Crystals of space group P4/mmm: density, mean nearest-neighbour distance and minimum optical phonon frequency

Listed below are the density, mean nearest-neighbour distance and minimum optical phonon frequency of 13 crystals of space group P4/mmm. The numbers come from calculations with MACE-MPA-0 as the method and MACE 0.3.16 as the code. The mean atomic mass in the table is not a calculated result but follows directly from the formula.

| crystal | mean atomic mass (u) | density (g/cm³) | mean nearest-neighbour distance (Å) | min. optical phonon at Γ (cm⁻¹) |
|---|---|---|---|---|
| La3Al2BiO9 | 54.91 | 6.952 | 2.0932 | -295 |
| Ca2ZrTaO6 | 44.83 | 5.451 | 2.1866 | -207 |
| CaZr2ZnO6 | 38.39 | 4.472 | 2.2394 | -185 |
| Ca2LiGaO4 | 27.60 | 3.696 | 2.0645 | -152 |
| HfRuSn2O6 | 61.30 | 7.515 | 2.1682 | -140 |
| Ba2TaInO6 | 66.64 | 7.410 | 2.2061 | -131 |
| ZrMoN2 | 53.80 | 7.902 | 2.2420 | -114 |
| La2VZnO6 | 49.01 | 6.647 | 2.0814 | -88 |
| Ta5CoMo4 | 134.75 | 13.641 | 2.7648 | 36 |
| TiTa | 114.41 | 10.685 | 2.7863 | 70 |
| Ba4HfNb2SnO12 | 61.22 | 6.939 | 2.2590 | 72 |
| NbAl2Ru3 | 75.01 | 8.566 | 2.6491 | 106 |
| Al4CoIr | 59.85 | 6.261 | 2.4748 | 114 |

Crystals with a larger mean nearest-neighbour distance tend to have a higher minimum optical phonon frequency as well. Compare CaZr2ZnO6 with La2VZnO6: although CaZr2ZnO6 has the larger mean nearest-neighbour distance, 2.2394 Å as opposed to 2.0814 Å, its minimum optical phonon frequency (-185 cm⁻¹) is lower than that of La2VZnO6 (-88 cm⁻¹).

A further exception is TiTa: its mean nearest-neighbour distance of 2.7863 Å is larger than that of Al4CoIr (2.4748 Å), yet its minimum optical phonon frequency of 70 cm⁻¹ is lower than that of Al4CoIr, which is 114 cm⁻¹. Of all crystals in the table, Al4CoIr has the highest minimum optical phonon frequency, at 114 cm⁻¹, and La3Al2BiO9 the lowest, at -295 cm⁻¹. Splitting the table into the 8 crystals that contain oxygen and the rest gives mean minimum optical phonon frequency values of -141 cm⁻¹ and 42 cm⁻¹. Close agreement in mean nearest-neighbour distance between ZrMoN2 and Ba4HfNb2SnO12, at 2.2420 Å and 2.2590 Å, is not matched in minimum optical phonon frequency, which comes to -114 cm⁻¹ and 72 cm⁻¹ respectively. When the table shows a negative phonon frequency, this is an imaginary frequency written in the usual way. It indicates that the structure is not stable in this form.